**Refractive index and band gap of crystals that contain caesium**

This table covers 14 crystals that contain caesium. Its columns give the refractive index and band gap, computed with r2SCAN using the unnamed code.

```
crystal              structure  long-wavelength refractive index  band gap (eV)
CsTaO3        cubic perovskite                             2.386          2.268
CsRbPb2Cl6              Pmn2_1                             1.797          3.675
Cs2LiLaCl6               Fm-3m                             1.666          5.194
Cs3RbH4                  Pm-3m                             1.677          2.200
Cs2Ca2SbAs                P4mm                             2.348          2.063
Cs2AsPH4O8                  Pm                             1.553          5.112
CsKTl2O2                   P-1                             2.131          1.653
Cs2LiYCl6                Fm-3m                             1.676          5.463
Cs4Sn4BrCl11                Pm                             1.853          3.373
Cs3Bi2Br9                P-3m1                             1.923          2.878
CsBr                 CsCl type                             1.692          5.190
Cs2O                      R-3m                             2.011          1.312
Cs2YAgF6                 Fm-3m                             1.547          3.892
CsAsH2O4                P2_1/m                             1.575          4.822
```

In the table, CsTaO3 has the highest refractive index. That value is 2.386. At the other end sits Cs2YAgF6, with 1.547. Now compare the refractive index with the band gap. Crystals whose refractive index is higher mostly have a smaller band gap. This is a tendency, not a strict rule. Cs2LiYCl6 and Cs2YAgF6 break the pattern. The refractive index of Cs2LiYCl6 is higher: 1.676 against 1.547. But its band gap is larger: 5.463 eV against 3.892 eV. CsTaO3 and Cs2O are another case. Compare the refractive index first: 2.386 for CsTaO3 and 2.011 for Cs2O. So CsTaO3 has the higher refractive index. Now the band gap: 2.268 eV for CsTaO3 and 1.312 eV for Cs2O. So the band gap of CsTaO3 is larger, which goes against the tendency.